This table holds the elastic constant C11, maximum zone-centre phonon frequency without LO shift, elastic constant C44 and elastic constant C12 for 14 crystals of space group P-6m2. None of it is measured: the numbers were computed with SevenNet-0, using SevenNet.

```
crystal    C11 (GPa)  max. phonon at Γ, no LO shift (cm⁻¹)  C44 (GPa)  C12 (GPa)
NaLiHg            25                                 258.3       4.57       8.91
Sc4ZnPb           64                                 200.2       8.44      81.54
Sc4CdPb           82                                 194.0       8.46      68.74
Al2CuAg          108                                 285.6      24.81      83.33
TiCo2Ag          180                                 296.7      39.99     132.21
Hf4AlGaC2        200                                 533.0      52.43      80.98
YAlNi4           200                                 380.1      66.74      98.51
TaInO2           211                                 608.0       2.38     138.79
Al5Co3Ru2        211                                 385.5      33.56     121.29
Mn3Al3Ir2        222                                 361.7      31.70     144.37
NbCo6Mo          317                                 254.5      54.10     235.93
TiW2CN2          445                                 722.9      57.70     301.68
TiNb2CN2         455                                 636.2      90.48     187.25
TaWCN            486                                 604.3      61.50     277.56
```

No crystal in the table has a maximum zone-centre phonon frequency without LO shift above that of TiW2CN2 (722.9 cm⁻¹) or below that of Sc4CdPb (194.0 cm⁻¹). There is a rough trend in the table: a higher maximum zone-centre phonon frequency without LO shift mostly comes with a higher elastic constant C11. An exception to watch for is Hf4AlGaC2. Its maximum zone-centre phonon frequency without LO shift of 533.0 cm⁻¹ is above the 254.5 cm⁻¹ of NbCo6Mo, and still its elastic constant C11 (200 GPa) is lower than that of NbCo6Mo (317 GPa). Although TaInO2 and TaWCN are close in maximum zone-centre phonon frequency without LO shift (608.0 cm⁻¹ and 604.3 cm⁻¹), they are well apart in elastic constant C11 (211 GPa and 486 GPa). Split the table in two: the 3 crystals that contain nitrogen average 654.5 cm⁻¹ in maximum zone-centre phonon frequency without LO shift, and the rest average 341.6 cm⁻¹.